# The mean nearest-neighbour distance, density and maximum atomic spin moment of crystals of space group I4/mmm

Below are 10 crystals of space group I4/mmm. Their mean nearest-neighbour distance, density and maximum atomic spin moment were calculated with r2SCAN. The program was VASP 6.6.1. The mean atomic mass is listed for reference. It was not computed. It is fixed by the formula.

| crystal | mean nearest-neighbour distance (Å) | density (g/cm³) | max. spin moment of an atom (μB) | mean atomic mass (u) |
|---|---|---|---|---|
| SrMnSn2 | 3.028 | 5.4 | 4.095 | 95 |
| Ti2Cu3 | 2.589 | 6.9 | 0.484 | 57 |
| AlFe2Mo | 2.562 | 7.5 | 2.177 | 59 |
| Al2Ni5Pd | 2.532 | 8.1 | 0.375 | 57 |
| VCu8 | 2.513 | 8.6 | 2.127 | 62 |
| Zr4CrC2N3 | 2.201 | 6.7 | 3.059 | 48 |
| VPb2O4 | 2.123 | 9.3 | 1.065 | 76 |
| Sr2MnO4 | 2.084 | 5.4 | 2.732 | 42 |
| Sr3Mn2O7 | 2.074 | 5.5 | 2.737 | 40 |
| NbCrF6 | 1.953 | 3.1 | 3.721 | 32 |

There is a trend here. As the mean atomic mass goes up, the mean nearest-neighbour distance tends to go up too. Expect some exceptions. Not every pair follows the trend. For VPb2O4 the mean atomic mass is 76 u and the mean nearest-neighbour distance is 2.123 Å. For Ti2Cu3 they are 57 u and 2.589 Å. So VPb2O4 has the higher mean atomic mass, but its mean nearest-neighbour distance is smaller. Which crystal has the largest mean nearest-neighbour distance? It is SrMnSn2, at 3.028 Å. The smallest belongs to NbCrF6, at 1.953 Å.